Table 1 lists the densities of 14 crystals that contain antimony, calculated at the PBE level with the unnamed plane-wave code. Unlike the other columns, the mean atomic mass is obtained from the formula rather than from the calculations.

```
crystal,mean atomic mass (u),density (g/cm³)
Hf2AuSb3 (P-4m2),153,11.04
In2BiSb (P-4m2),140,6.06
InSb (P6/mmm),118,6.18
Mo3Sb (P6_3/mmc),102,10.10
KSb3 (Cu3Au type),101,5.76
GaSb (P4/mmm),96,6.33
CdSb2C (I-42d),92,6.29
GaIn3SbN (P4/mmm),92,6.05
MnSb (NiAs type),88,8.32
Al3InSb4 (I-42m),85,4.49
Al3GaSb4 (Pmm2),80,4.40
SbC2 (P4/mbm),49,5.25
Sc3B2Sb (P4/mmm),46,2.85
KSbF3 (cubic perovskite),44,3.41
```

At 11.04 g/cm³, the density of Hf2AuSb3 is the highest in the table. That of Sc3B2Sb, 2.85 g/cm³, is the lowest. Across the table, mean atomic mass and density broadly rise together. For In2BiSb and MnSb, the trend does not hold: the mean atomic mass is 140 u for In2BiSb and 88 u for MnSb, whereas the density is 6.06 g/cm³ and 8.32 g/cm³, respectively, so the density of In2BiSb is lower. Despite heavier atoms, In2BiSb falls below MnSb in density. Each atom of In2BiSb occupies 38.39 Å³, compared with 17.64 Å³ in MnSb, and since density is mean atomic mass over volume per atom, this larger volume decides the comparison. A further exception is KSb3 compared with CdSb2C: its mean atomic mass is higher (101 u against 92 u), yet its density is lower (5.76 g/cm³ against 6.29 g/cm³). In the comparison between KSb3 and CdSb2C, the heavier atoms of KSb3 are more than offset by the room they take up: 29.16 Å³ per atom against 24.30 Å³. Density being mean atomic mass divided by volume per atom, KSb3 is the less dense crystal. Mo3Sb and KSb3 have nearly the same mean atomic mass (102 u and 101 u) but clearly different densities (10.10 g/cm³ and 5.76 g/cm³).